**Computed band gaps across crystals of space group R-3m that contain fluorine**

For 8 crystals of space group R-3m that contain fluorine, we calculated the band gaps with WC as implemented in Quantum ESPRESSO. Structural relaxation was carried out earlier with a separate method, PBEsol. The mean atomic mass in the table is not a result of the calculations. It follows directly from the chemical formula.

| crystal | mean atomic mass (u) | band gap (eV) |
|---|---|---|
| SrPbI2F2 | 97.77 | 2.38 |
| NaHF2 | 15.50 | 7.05 |
| KHF2 | 19.53 | 6.90 |
| BaSrI2F2 | 86.12 | 2.19 |
| AgHF2 | 36.72 | 1.46 |
| LiHF2 | 11.49 | 8.18 |
| BaPbF6 | 57.31 | 2.96 |
| BiOF | 81.33 | 2.91 |

Of all crystals listed, LiHF2 has the largest band gap (8.18 eV), while AgHF2 has the smallest band gap (1.46 eV). On the whole, the band gap and the mean atomic mass move in opposite directions, with a larger band gap mostly matching a lower mean atomic mass. The tendency does not hold for SrPbI2F2 and AgHF2. Although SrPbI2F2 has a larger band gap, 2.38 eV compared with 1.46 eV, its mean atomic mass of 97.77 u is higher than the 36.72 u of AgHF2. Moving one element down its group gives the series LiHF2 8.18 eV, NaHF2 7.05 eV, KHF2 6.90 eV, and the band gap drops at every step. A mean band gap of 5.90 eV is found for the 4 crystals that contain hydrogen, while the other crystals average 2.61 eV.